# Formation energy, density of states near the Fermi level and volume per atom, computed for crystals of space group P-6m2

So what's in the table: 9 crystals of space group P-6m2, with formation energy, density of states near the Fermi level and volume per atom for each, worked out using vdW-DF-C09 in SIESTA 5.4.2.

| crystal | formation energy (eV/atom) | DOS within 0.2 eV of the Fermi level (states/eV per atom) | volume per atom (Å³) |
|---|---|---|---|
| CdPbTeSe | -0.205 | 0.06 | 37.499 |
| TaNbN2 | -1.636 | 0.08 | 10.735 |
| Al2CuPt | -0.412 | 0.34 | 14.389 |
| TiMoN2 | -1.556 | 0.35 | 9.736 |
| VCrS4 | -1.068 | 0.45 | 15.932 |
| TaWO4 | -2.355 | 0.47 | 11.670 |
| TiNbN2 | -1.815 | 0.62 | 10.184 |
| YZrHf2 | 0.079 | 0.91 | 23.521 |
| IrWO4 | -1.035 | 0.98 | 11.506 |

Between density of states near the Fermi level and volume per atom there's no clear relation in this table. The range of density of states near the Fermi level runs from 0.06 states/eV per atom for CdPbTeSe up to 0.98 states/eV per atom for IrWO4.